### Data brief on antimony-doped crystals: density of states near the Fermi level and substitution energy

The table holds calculated density of states near the Fermi level and substitution energy for 11 antimony-doped crystals. All runs used PBEsol in GPAW 26.7.0.

```
crystal	crystal structure	defect	DOS within 0.4 eV of the Fermi level (states/eV per atom)	substitution energy (eV)
TaNb2C3	P-3m1	Sb-doped, cell of 24 atoms	0.308	5.97
GeFe2O4	spinel	Sb-doped, cell of 28 atoms	0.492	1.70
Ge	diamond	Sb-doped, cell of 32 atoms	0.137	0.85
Al2NiO4	spinel	Sb-doped, cell of 28 atoms	0.312	0.62
In2Fe2SeC	P4mm	Sb-doped, cell of 24 atoms	0.635	0.51
Sn	P6_3/mmc	Sb-doped, cell of 36 atoms	0.247	0.48
Ti4AlGeC2	P-6m2	Sb-doped, cell of 32 atoms	0.401	0.47
Si6SnC	R3m	Sb-doped, cell of 32 atoms	0.182	0.19
CaSi	Cmcm	Sb-doped, cell of 32 atoms	0.449	-0.12
Li2CdPd	Heusler	Sb-doped, cell of 32 atoms	0.281	-0.19
La3AlC	Pm-3m	Sb-doped, cell of 40 atoms	0.729	-2.26
```

I find no clear link between the density of states near the Fermi level and the substitution energy for these crystals. Sb-doped TaNb2C3 and Sb-doped Al2NiO4 share almost the same density of states near the Fermi level, at 0.308 states/eV per atom and 0.312 states/eV per atom, but their substitution energy differs, 5.97 eV for Sb-doped TaNb2C3 and 0.62 eV for Sb-doped Al2NiO4. Defect energies are for neutral defects, with atoms exchanged with the pure elements.